### Crystals of three elements and their computed band gap and volume per atom

The table below covers 15 crystals of three elements. For each one it gives the band gap and volume per atom as I computed them with r2SCAN+rVV10 in the unnamed plane-wave code.

```
crystal           band gap (eV)  volume per atom (Å³)
GaAl3N4 (P4/mmm)           3.20                   8.5
LaAgS2 (R-3m)              2.53                  22.8
BaTeH6 (Fm-3m)             1.58                  23.3
SrSiH6 (R-3m)              2.44                   9.6
Mg2CdS3 (Immm)             2.04                  18.4
Cs2TlF3 (P-6m2)            1.28                  24.9
ScAlH6 (Fm-3m)             2.71                  11.9
HgGeCl4 (I-4)              1.97                  26.5
BaTiO3 (P4mm)              2.23                  12.8
ZrSnI6 (R-3)               1.20                  39.5
K2NiF4 (I4/mmm)            2.51                  14.7
CaMgF4 (R-3m)              7.29                  11.5
Mg3PbO4 (Pm)               1.82                  13.7
YBeCl5 (P4/mmm)            2.45                  21.6
BaAlGe (P-6m2)             0.00                  28.1
```

I see a tendency for a larger volume per atom to come with a smaller band gap, with a few entries that don't follow it. It doesn't hold for every pair. For LaAgS2 I get a volume per atom of 22.8 Å³ and a band gap of 2.53 eV, for BaTiO3 a volume per atom of 12.8 Å³ and a band gap of 2.23 eV, so LaAgS2 has the larger volume per atom but its band gap is larger. Of all the entries, ZrSnI6 comes out with the largest volume per atom (39.5 Å³), while the smallest volume per atom belongs to GaAl3N4 (8.5 Å³).